### Crystals of three elements: maximum atomic spin moment and band gap on the k-point mesh

For 6 crystals of three elements I ran r2SCAN calculations in VASP 6.6.1. The table gives the resulting maximum atomic spin moment and band gap on the k-point mesh. All structures had been relaxed with PBE+U first. A gap below 0.1 eV counts as zero.

| crystal | max. spin moment of an atom (μB) | gap on the k-point mesh (eV) |
|---|---|---|
| V2Zn2O7 (C2/c) | 0.00 | 2.6 |
| InCoF5 (Cmcm) | 2.78 | 1.9 |
| NiBi2O4 (P4_2/mbc) | 1.66 | 1.6 |
| K3Fe2F7 (I4/mmm) | 3.67 | 1.3 |
| Mn2SeO4 (Fddd) | 4.51 | 0.8 |
| BaMn2O4 (Cmcm) | 3.78 | 0.0 |

The band gap on the k-point mesh and the maximum atomic spin moment tend to move in opposite directions here. InCoF5 and NiBi2O4 go against this. InCoF5 has the larger band gap on the k-point mesh (1.9 eV against 1.6 eV), yet its maximum atomic spin moment is larger: 2.78 μB against 1.66 μB. The band gap on the k-point mesh is largest for V2Zn2O7, with 2.6 eV, and smallest for BaMn2O4, with 0.0 eV.